Computed maximum shift of a host atom and outward shift of the neighbours across point defects in crystals that contain oxygen

For 13 point defects in crystals that contain oxygen, we calculated maximum shift of a host atom and outward shift of the neighbours with PBE, using Quantum ESPRESSO 7.5. The results are given in the following table.

| crystal | crystal structure | defect | max. shift of a host atom (Å) | mean outward shift of neighbours (Å) |
|---|---|---|---|---|
| TiSiO4 | Cmmm | O vacancy (next to 2 Si and 1 Ti), cell of 23 atoms | 0.34 | 0.3 |
| AlIn3O6 | R3 | In vacancy (site 3 of 3), cell of 39 atoms | 0.21 | 0.2 |
| ReWO6 | P4/mmm | Re vacancy, cell of 31 atoms | 0.23 | 0.1 |
| ZrSO | P4/nmm | S vacancy, cell of 23 atoms | 0.09 | 0.0 |
| BaSrTi2O6 | P4mm | O vacancy (site 3 of 4), cell of 29 atoms | 0.19 | 0.1 |
| MgZn2O3 | Cmc2_1 | Zn-on-Mg antisite, cell of 24 atoms | 0.03 | 0.0 |
| Si2SnO6 | C2 | Si-on-Sn antisite, cell of 36 atoms | 0.40 | -0.3 |
| ZrHfO4 | I4_1/a | O vacancy, cell of 23 atoms | 0.17 | -0.1 |
| KTaO3 | cubic perovskite | O vacancy, cell of 34 atoms | 0.14 | 0.1 |
| Na2HgO2 | I4/mmm | Na-on-Hg antisite, cell of 25 atoms | 0.15 | 0.2 |
| Li2CdGeO4 | C222_1 | O vacancy (next to 1 Ge), cell of 31 atoms | 0.49 | -0.1 |
| HfTiO4 | Pc | Hf-on-Ti antisite, cell of 24 atoms | 0.15 | 0.1 |
| CO2 | P4_12_12 | O vacancy, cell of 23 atoms | 0.21 | -0.1 |

At the upper end of the maximum shift of a host atom column stands the O vacancy in Li2CdGeO4 with 0.49 Å. At the lower end stands the Zn-on-Mg antisite in MgZn2O3 with 0.03 Å. In this table, the outward shift of the neighbours and the maximum shift of a host atom show no clear relation to each other.